Table of elastic constant C13, longitudinal speed of sound and elastic constant C12: crystals of three elements

This table collects 17 crystals of three elements. Their elastic constant C13, longitudinal speed of sound and elastic constant C12 were calculated with UPET at the PET-OMat-S level.

```
crystal            C13 (GPa)  longitudinal speed of sound (km/s)  C12 (GPa)
AlMoN2 (P-3m1)           140                                 9.1      143.5
V3Al3N8 (P-6)            114                                 8.3      142.3
AlCo6P4 (P-6m2)          155                                 6.8      140.9
LaHfN2 (P4/mmm)           94                                 5.7      138.8
CoPdGe (P4/nmm)          140                                 4.8      121.1
In2CoNi2 (P3m1)           70                                 4.1      107.0
Al2CO (R-3m)              85                                10.1      106.6
Al2Cu3Ag (P3m1)           73                                 4.4       97.1
AgPN2 (I-42d)            140                                 6.8       96.0
Al2Ni5Cu (I4/mmm)        154                                 6.2       74.2
LaNi3Sn2 (P6/mmm)         72                                 4.4       68.6
LaZnAg (P-6m2)            41                                 3.2       53.2
Y2CoAg (P4/mmm)           52                                 4.1       44.4
TiSi2C3 (I-4m2)          126                                 9.1       39.6
InAlSb2 (P3m1)            22                                 3.9       30.4
ZnCdTe2 (P3m1)            21                                 3.3       29.0
LiAlTe2 (I-42d)           24                                 3.4       19.3
```

Of all entries, LaZnAg has the lowest longitudinal speed of sound and Al2CO the highest, at 3.2 km/s and 10.1 km/s respectively. On the whole, elastic constant C13 and longitudinal speed of sound rise together here: a higher elastic constant C13 usually comes with a higher longitudinal speed of sound. An example that goes the other way: the elastic constant C13 of Al2Ni5Cu (154 GPa) is higher than that of Al2CO (85 GPa), and still Al2Ni5Cu has a lower longitudinal speed of sound, 6.2 km/s compared with 10.1 km/s. The same happens with AlCo6P4 and AlMoN2. Although AlCo6P4 has a higher elastic constant C13 than AlMoN2 (155 GPa versus 140 GPa), its longitudinal speed of sound of 6.8 km/s is lower than that of AlMoN2, which is 9.1 km/s.